For 11 crystals with the Heusler structure that contain gold, the Poisson's ratio, elastic constant C12 and entropy at 298 K were computed at the PET-OMAD-S level with UPET. The table gives the results.

| crystal | Poisson's ratio | C12 (GPa) | entropy at 298 K (J/(K·mol of atoms)) |
|---|---|---|---|
| Li2AgAu | 0.3744 | 57.29 | 34 |
| LiAlAu2 | 0.3429 | 91.82 | 37 |
| MgScAu2 | 0.3311 | 85.59 | 41 |
| TiAlAu2 | 0.4083 | 137.15 | 43 |
| ScAlAu2 | 0.3984 | 107.71 | 44 |
| Zn2AgAu | 0.3988 | 114.76 | 44 |
| ScInAu2 | 0.3767 | 102.20 | 47 |
| ZrInAu2 | 0.4088 | 123.63 | 48 |
| HfInAu2 | 0.4097 | 131.69 | 49 |
| YInAu2 | 0.3823 | 89.71 | 49 |
| YAu2Sn | 0.4261 | 93.82 | 51 |

TiAlAu2 reaches the highest elastic constant C12 in the table (137.15 GPa), while Li2AgAu has the lowest (57.29 GPa). The elastic constant C12 and the Poisson's ratio tend to move together. Where the elastic constant C12 is higher, the Poisson's ratio is mostly higher too. An exception appears between TiAlAu2 (elastic constant C12 137.15 GPa, Poisson's ratio 0.4083) and YAu2Sn (elastic constant C12 93.82 GPa, Poisson's ratio 0.4261). The elastic constant C12 is higher for TiAlAu2, but its Poisson's ratio is lower.